**Computed lattice parameter a, band gap and lattice parameter b of selected crystals of space group Amm2**

Listed are 12 crystals of space group Amm2 with their lattice parameter a, band gap and lattice parameter b, as calculated by LDA+U in SIESTA 5.4.2.

\begin{tabular}{lrrr}
\hline
crystal & a (Å) & band gap (eV) & b (Å) \\
\hline
Li8TiSnO8 & 6.19 & 3.40 & 7.9874 \\
Li8SiSnO8 & 6.06 & 3.38 & 7.7895 \\
Li8ZrSnO8 & 6.33 & 3.24 & 8.1177 \\
Li8GeSnO8 & 6.16 & 3.22 & 7.9270 \\
Mg2CrMoO8 & 6.26 & 2.79 & 5.5913 \\
Ca2TiSnO6 & 7.80 & 2.72 & 5.5461 \\
HfTiGe2O6 & 7.70 & 2.46 & 5.5974 \\
TiSnPb2O6 & 7.93 & 2.06 & 5.6708 \\
HfTiSn2O6 & 7.85 & 1.98 & 5.6823 \\
Ba2TiSnO6 & 8.04 & 1.94 & 5.7170 \\
Li8SnPbO8 & 6.42 & 1.77 & 8.2104 \\
CrW2MoO12 & 7.33 & 0.28 & 7.3710 \\
\hline
\end{tabular}

For Ba2TiSnO6, a lattice parameter a of 8.04 Å is obtained, the largest in the table. The smallest, 6.06 Å, is obtained for Li8SiSnO8. Crystals with a larger band gap tend to have a smaller lattice parameter a, though not without exceptions. One departure from this is found for TiSnPb2O6 compared with CrW2MoO12. The band gap is larger for TiSnPb2O6 (2.06 eV against 0.28 eV), but the lattice parameter a is larger (7.93 Å against 7.33 Å). Among the 5 crystals that contain lithium, the lattice parameter a averages 6.23 Å, against 7.56 Å among the others.